The table lists the maximum gap near the Fermi level, distance to the site's neighbours and change in volume per atom of 14 point defects in crystals that contain germanium, calculated with r2SCAN in GPAW 26.7.0.

```
crystal     crystal structure                      defect  max. gap near the Fermi level (eV)  mean distance to neighbours (Å)  change in volume (%)
SiGe7                    P3m1  Al-doped, cell of 32 atoms                                 0.3                           2.4524                 0.704
Si2Ge3                     Cm                       25% B                                 0.2                           2.1245                −8.096
Si3Ge                   P-4m2  Ga-doped, cell of 32 atoms                                 0.5                           2.4039                 0.531
Si2GeN4                spinel   S-doped, cell of 28 atoms                                 1.4                           2.2241                 5.254
Ge2SiN4                P2_1/m                     12.5% O                                 1.8                           1.9066                 3.078
ZrGeO4                 I4_1/a                      25% Si                                 4.6                           1.6707                −1.385
Si5Ge                      Cm                    16.7% Sb                                 0.5                           2.5787                 1.082
SiGe9                     I-4  Sn-doped, cell of 40 atoms                                 0.5                           2.5893                 1.493
Si3Ge4Sn                P-43m  Al-doped, cell of 32 atoms                                 0.6                           2.4432                −1.155
SiGe2Sn                 P-4m2                    12.5% Ga                                 0.3                           2.4517                −1.401
SiGe              zinc blende   B-doped, cell of 32 atoms                                 0.7                           2.1344                −2.603
Be2SiGeAs4                I-4   S-doped, cell of 32 atoms                                 0.6                           2.3144                −0.447
SiGe4                    C2/m                    16.7% Ga                                 0.5                           2.4319                 0.509
GeSnO4                P-42_1m  In-doped, cell of 24 atoms                                 2.0                           2.1134                 1.460
```

Crystals with a larger maximum gap near the Fermi level tend to have a smaller distance to the site's neighbours. Exceptions exist. One is Al-doped Si3Ge4Sn, whose maximum gap near the Fermi level of 0.6 eV is larger than the 0.2 eV of Si2Ge3 with 25% B, while its distance to the site's neighbours of 2.4432 Å is larger than the 2.1245 Å of Si2Ge3 with 25% B. ZrGeO4 with 25% Si sits at the bottom of the distance to the site's neighbours range with 1.6707 Å, and Sn-doped SiGe9 at the top with 2.5893 Å.